The following table gives the calculated minimum optical phonon frequency and formation energy of 8 crystals of two elements. The calculations were carried out with PBE in GPAW.

| crystal | min. optical phonon at Γ (cm⁻¹) | formation energy (eV/atom) |
|---|---|---|
| Ge3N4 (P6_3/m) | 104.2 | 0.01 |
| NaBi (P4/mmm) | 97.0 | -0.31 |
| Ir2P (antifluorite) | 175.8 | -0.38 |
| SiGe (Amm2) | 74.3 | 0.03 |
| Si3Ge7 (R3m) | 51.0 | 0.02 |
| NbAs (I4_1md) | 142.6 | -0.69 |
| Si3Ge (P2/m) | 76.3 | 0.02 |
| FeS2 (Pnnm) | 201.8 | -0.53 |

As a rule, though not without exceptions, the crystals with the higher formation energies are those with the lower minimum optical phonon frequencies. Comparison of Ge3N4 with NaBi shows a departure from this pattern. The formation energy of Ge3N4 is higher (0.01 eV/atom compared with -0.31 eV/atom), whereas its minimum optical phonon frequency is higher (104.2 cm⁻¹ compared with 97.0 cm⁻¹).